UPET calculations with PET-OMat-S supplied the Young's modulus and Debye temperature of the 10 crystals that contain phosphorus tabulated below.

```
crystal       structure  Young's modulus (GPa)  elastic Debye temperature (K)
TaWMoP3              R3                  322.4                          477.5
TiTaMoP3           P3m1                  270.8                          505.2
NiP2               Pa-3                  218.8                          585.2
AlGa4P5             R3m                  121.8                          439.6
Al2In2As3P         Pmm2                   82.6                          306.4
Al5GaSb3P3           Cm                   79.8                          332.2
In2CdSnAsP3          Cm                   75.2                          273.7
AlGaIn8As8P2         Pm                   72.4                          261.0
In2SbP             R-3m                   49.5                          195.7
CsBiP2Se6          P2_1                   10.5                           98.1
```

The Young's modulus and the Debye temperature mostly rise together in this table. Compared with NiP2, TaWMoP3 has a higher Young's modulus, 322.4 GPa against 218.8 GPa. Even so, its Debye temperature of 477.5 K is lower than that of NiP2, 585.2 K.

Averaged over the 4 crystals that contain indium, the Debye temperature is 259.2 K, against 406.3 K for the rest. Of the crystals listed, NiP2 has the highest Debye temperature, 585.2 K, and CsBiP2Se6 the lowest, 98.1 K.